Shear modulus and elastic constant C12 of crystals of space group P3m1

Calculations with PET-OMat-S in UPET give the shear modulus and elastic constant C12 for the 15 crystals of space group P3m1 in the table below.

```
crystal      shear modulus (GPa)  C12 (GPa)
Sr2SbCl                      7.2      15.21
HgCdTe2                     13.1      26.05
ZnCd2SeS2                   19.7      36.99
Pb3TeSeS                    21.4      24.92
Zn8Te3Se4S                  23.3      37.75
Co2NiMo2Si4                 42.0     148.90
CdGeN2                      45.9      74.50
ZrHfTi2Cr8                  53.4     144.02
Co7Pd3                      79.7     137.19
Ti2TaNbCo8                  89.0     125.88
NiPtRu2                     97.4     178.07
VMoC                       115.7     124.43
Si3Sn2C5                   124.5      76.86
Ti2NbCN2                   149.3     160.08
NbW2C2N                    240.2     198.00
```

Crystals with a higher elastic constant C12 mostly have a higher shear modulus as well. One exception: Co2NiMo2Si4 has a higher elastic constant C12 than Si3Sn2C5 (148.90 GPa against 76.86 GPa), while its shear modulus is lower (42.0 GPa against 124.5 GPa). Compare also ZrHfTi2Cr8 with VMoC: with 144.02 GPa against 124.43 GPa, the elastic constant C12 of ZrHfTi2Cr8 is higher, and still the shear modulus of ZrHfTi2Cr8 is lower, at 53.4 GPa against 115.7 GPa for VMoC. The shear modulus is highest for NbW2C2N, at 240.2 GPa, and lowest for Sr2SbCl, at 7.2 GPa. Of the crystals in the table, 4 contain carbon. Their mean shear modulus is 157.4 GPa, while that of the others is 44.7 GPa.

These calculations say nothing about whether each crystal can be made. Several are known only on paper.